### The ionisation energy and band gap of sheets that contain chlorine

Here we collect the ionisation energy and band gap of 6 sheets that contain chlorine. Every value was calculated with PBE0@PBE, using GPAW 26.7.0. For the geometry, we relied on structures that had already been relaxed with r2SCAN.

| crystal | ionisation energy (eV) | band gap (eV) |
|---|---|---|
| AlCl3 | 9.294 | 7.9 |
| Mg2Br3Cl | 7.972 | 5.5 |
| Cd2Br3Cl | 8.503 | 5.3 |
| Cd2I2BrCl | 7.419 | 4.2 |
| Cd2I3Cl | 7.373 | 3.9 |
| ZrNCl | 7.739 | 3.8 |

A higher ionisation energy mostly goes with a larger band gap here, although the trend is not strict. Not every crystal fits, though. Cd2Br3Cl has a higher ionisation energy than Mg2Br3Cl (8.503 eV against 7.972 eV), yet a smaller band gap (5.3 eV against 5.5 eV).